This table gives the lattice parameters a of 6 crystals of space group I4/mcm that contain gold. The values come from PBE calculations run in GPAW. Unlike the other columns, the mean atomic mass is fixed by the formula.

| crystal | mean atomic mass (u) | a (Å) |
|---|---|---|
| AuPb2 | 204 | 7.45 |
| Tl2Au | 202 | 7.43 |
| Ga2Au | 112 | 6.33 |
| AgAuF4 | 63 | 5.88 |
| KAuF4 | 52 | 6.22 |
| NaAuF4 | 49 | 5.80 |

A larger lattice parameter a tends to go with a higher mean atomic mass. The rule does not hold for every pair. KAuF4 and AgAuF4 go against this tendency. KAuF4 has the larger lattice parameter a of the two (6.22 Å against 5.88 Å). Yet its mean atomic mass is lower (52 u against 63 u).